I calculated the gap between filled and empty levels and substitution energy for 9 germanium-doped crystals that contain oxygen with r2SCAN, using VASP 6.6.1, and list the results below.

| crystal | crystal structure | defect | gap between filled and empty levels (eV) | substitution energy (eV) |
|---|---|---|---|---|
| AlGa3O6 | R3 | Ge-doped, cell of 40 atoms | 0.000 | 3.30 |
| AlGa2InO6 | R3 | Ge-doped, cell of 40 atoms | 0.000 | 5.72 |
| Zn2GaNO2 | Cmc2_1 | Ge-doped, cell of 36 atoms | 0.000 | 1.50 |
| Cd2SnO4 | Pbam | Ge-doped, cell of 28 atoms | 1.140 | 0.35 |
| Ca3SnO | Pm-3m | Ge-doped, cell of 40 atoms | 0.156 | 0.40 |
| Ti3PbO7 | P2_1/m | Ge-doped, cell of 44 atoms | 1.822 | 0.80 |
| Ca2SnO4 | Pbam | Ge-doped, cell of 56 atoms | 3.465 | 0.47 |
| LaGaO3 | R-3c | Ge-doped, cell of 30 atoms | 0.000 | 2.91 |
| Pb3O4 | Pbam | Ge-doped, cell of 28 atoms | 1.200 | 0.31 |

I find a mean gap between filled and empty levels of 0.000 eV for the 4 crystals that contain gallium and of 1.557 eV for the remainder. I see a general tendency for the substitution energy to decrease as the gap between filled and empty levels increases. Ge-doped Ti3PbO7 and Ge-doped Cd2SnO4 go against this: Ge-doped Ti3PbO7 has the larger gap between filled and empty levels of the two (1.822 eV against 1.140 eV), yet its substitution energy is higher (0.80 eV against 0.35 eV). I see the same kind of exception when comparing Ge-doped Ca2SnO4 with Ge-doped Pb3O4. The gap between filled and empty levels of Ge-doped Ca2SnO4 is larger, 3.465 eV against 1.200 eV, yet the substitution energy of Ge-doped Ca2SnO4 is higher, 0.47 eV against 0.31 eV for Ge-doped Pb3O4.